**Electron affinity and minimum direct gap in films that contain zinc**

Using GPAW and PBEsol, I worked out the electron affinity and minimum direct gap of 12 films that contain zinc. The results are gathered in the table. Before these calculations, I had relaxed the crystal structures with r2SCAN.

| crystal | crystal structure | film | electron affinity (eV) | minimum direct gap (eV) |
|---|---|---|---|---|
| ZnHg2Te3(010) | Imm2 | 20.6 Å | 4.60 | 0.37 |
| ZnHgS2(10-10) | P6_3mc | 10.2 Å | 4.84 | 0.73 |
| ZnCdO2(11-20) | P3m1 | 6.8 Å | 4.94 | 0.89 |
| ZnHgSeS(11-20) | R3m | 8.1 Å | 4.48 | 1.22 |
| ZnO(10-10) | wurtzite | 5.7 Å | 4.61 | 1.30 |
| ZnTe(110) | zinc blende | 13.1 Å | 3.54 | 1.65 |
| Zn2BeTeS2(010) | Imm2 | 5.9 Å | 3.83 | 1.70 |
| ZnSe(10-10) | wurtzite | 6.9 Å | 3.86 | 1.90 |
| Zn2CdS3(100) | Cmc2_1 | 17.8 Å | 4.27 | 1.96 |
| MgZnO2(11-20) | P3m1 | 9.8 Å | 3.71 | 2.03 |
| Zn2BeS3(11-20) | P3m1 | 5.5 Å | 3.64 | 2.79 |
| ZnWO4(010) | P2/c | 11.4 Å | 4.33 | 2.92 |

ZnCdO2(11-20) has the largest electron affinity here (4.94 eV), while ZnTe(110) sits at the other end with 3.54 eV. As a rule of thumb, the electron affinity and the minimum direct gap pull in opposite directions here: where the electron affinity is larger, the minimum direct gap tends to be smaller. The rule does not hold for ZnWO4(010) compared with ZnTe(110). Its electron affinity is larger (4.33 eV versus 3.54 eV), but its minimum direct gap is larger (2.92 eV versus 1.65 eV).